## Linear thermal expansion coefficient at 300 K and transverse speed of sound in crystals of two elements

Listed here are 19 crystals of two elements with their linear thermal expansion coefficient at 300 K and transverse speed of sound, as calculated with PBEsol in VASP. Mean atomic masses are taken from the formula of each crystal. They are not calculated results.

| crystal | structure | linear thermal expansion at 300 K (×10⁻⁶/K) | mean atomic mass (u) | transverse speed of sound (km/s) |
|---|---|---|---|---|
| BN | zinc blende | 1.6 | 12.41 | 10.5 |
| SiO2 | Pa-3 | 4.8 | 20.03 | 7.1 |
| NbB | Cmcm | 4.7 | 51.86 | 5.3 |
| CoB | Pnma | 6.9 | 34.87 | 4.6 |
| MnSi | CsCl type | 10.5 | 41.51 | 4.3 |
| ZrAl3 | Cu3Au type | 11.3 | 43.04 | 4.1 |
| SnO2 | Pa-3 | 5.2 | 50.24 | 3.8 |
| Ga2Ru | Fddd | 10.0 | 80.17 | 3.2 |
| PdRh3 | Cu3Au type | 8.5 | 103.79 | 3.2 |
| Zr3Al | Cu3Au type | 8.3 | 75.16 | 3.1 |
| LiPt3 | Cu3Au type | 8.7 | 148.05 | 2.4 |
| CaSn | Cmcm | 15.7 | 79.39 | 2.3 |
| SiSe2 | Cc | 14.8 | 62.01 | 1.9 |
| Hg2Ir | P4/mmm | 8.3 | 197.80 | 1.8 |
| BaZn | R-3m | 19.9 | 101.36 | 1.8 |
| ScAu4 | I4/m | 13.1 | 166.57 | 1.8 |
| Pt3Pb | Cu3Au type | 12.4 | 198.11 | 1.6 |
| Hg2Pt | P4/mmm | 9.9 | 198.75 | 1.4 |
| LaCu | Pnma | 14.0 | 101.23 | 1.4 |

Of the crystals listed, BaZn has the largest linear thermal expansion coefficient at 300 K, 19.9 ×10⁻⁶/K, and BN the smallest, 1.6 ×10⁻⁶/K. I see a general tendency for the linear thermal expansion coefficient at 300 K to be smaller in crystals whose transverse speed of sound is higher. The tendency does not hold for ZrAl3 and Hg2Ir: with 4.1 km/s the transverse speed of sound of ZrAl3 is higher than the 1.8 km/s of Hg2Ir, while the linear thermal expansion coefficient at 300 K of ZrAl3, 11.3 ×10⁻⁶/K, is larger than that of Hg2Ir, 8.3 ×10⁻⁶/K. I compared the 3 crystals that contain boron with the remainder. Their mean linear thermal expansion coefficient at 300 K is 4.4 ×10⁻⁶/K, that of the others 11.0 ×10⁻⁶/K.